### Distance to the site's neighbours, gap between filled and empty levels, change in volume per atom and substitution energy of titanium-doped crystals

Listed below are the distance to the site's neighbours, gap between filled and empty levels, change in volume per atom and substitution energy of 9 titanium-doped crystals, as calculated using r2SCAN+D3(BJ) and the unnamed code.

\begin{tabular}{lrrrrrr}
\hline
crystal & crystal structure & defect & mean distance to neighbours (Å) & gap between filled and empty levels (eV) & change in volume (\%) & substitution energy (eV) \\
\hline
ZrSnS4 & P-3m1 & Ti-doped, cell of 24 atoms & 2.460 & 0.92 & -1.9 & 1.12 \\
Y3Al2GaIn2N8 & Cm & Ti-doped, cell of 32 atoms & 2.174 & 0.00 & -3.2 & 0.15 \\
Ba2LaTaO6 & R-3 & Ti-doped, cell of 40 atoms & 1.974 & 0.00 & -0.9 & 2.71 \\
Bi3SbTe3Se3 & Cm & Ti-doped, cell of 30 atoms & 2.784 & 0.35 & -1.8 & -1.44 \\
Sb2TeSe2 & R3m & Ti-doped, cell of 35 atoms & 2.758 & 0.15 & -0.5 & -1.90 \\
InBi3Se6 & Cm & Ti-doped, cell of 30 atoms & 2.679 & 0.33 & -2.1 & -1.79 \\
YSc2In2N5 & R3m & Ti-doped, cell of 40 atoms & 2.221 & 0.00 & -2.0 & 0.87 \\
Mg3Nb6O11 & P-3m1 & Ti-doped, cell of 40 atoms & 2.072 & 0.00 & -0.8 & -0.70 \\
LaYNb2O8 & C2 & Ti-doped, cell of 24 atoms & 1.856 & 0.03 & -0.8 & 1.95 \\
\hline
\end{tabular}

The 3 crystals that contain yttrium have a mean gap between filled and empty levels of 0.01 eV, compared with 0.29 eV for the remainder. There is a tendency for the distance to the site's neighbours to increase along with the gap between filled and empty levels: crystals with a larger gap between filled and empty levels mostly have a larger distance to the site's neighbours. One departure from the trend involves Ti-doped LaYNb2O8 and Ti-doped Y3Al2GaIn2N8: Ti-doped LaYNb2O8 has the larger gap between filled and empty levels of the two (0.03 eV versus 0.00 eV) but the smaller distance to the site's neighbours (1.856 Å versus 2.174 Å). The defects considered are in the neutral charge state. Their energies are given for atoms exchanged with the pure elements.